Here we look at 11 crystals of space group P1 that contain oxygen. Their lattice parameter a, density and effective electron mass, as listed below, are results of calculations with PBEsol, performed in Quantum ESPRESSO.

```
crystal         a (Å)  density (g/cm³)  electron mass (mₑ)
ScAl4GaIn2O12  6.2274              4.8               0.339
Na8TiSiO8      5.6633              2.7               0.510
CsAlSiO4       5.4127              3.7               0.429
Mg2Zn5CdO8     5.2589              5.2               0.192
SiGe2SnO8      5.1684              3.4               0.578
Sc2TaNbO8      4.9963              6.4               1.415
SiGeSO3        4.9002              2.9               0.511
SiGe2CN4O2     4.7283              4.1               0.586
GeCO4          4.4626              3.3               0.736
BPO4           4.4591              2.9               0.813
BPSO3          4.4086              2.6               1.183
```

Broadly speaking, the lattice parameter a decreases as the effective electron mass increases in this set, so that a larger effective electron mass generally means a smaller lattice parameter a. The tendency does not hold for every pair. Compare Sc2TaNbO8 and GeCO4: Sc2TaNbO8 has the larger effective electron mass (1.415 mₑ against 0.736 mₑ), while its lattice parameter a is larger (4.9963 Å against 4.4626 Å). The effective electron mass ranges from 0.192 mₑ for Mg2Zn5CdO8 to 1.415 mₑ for Sc2TaNbO8.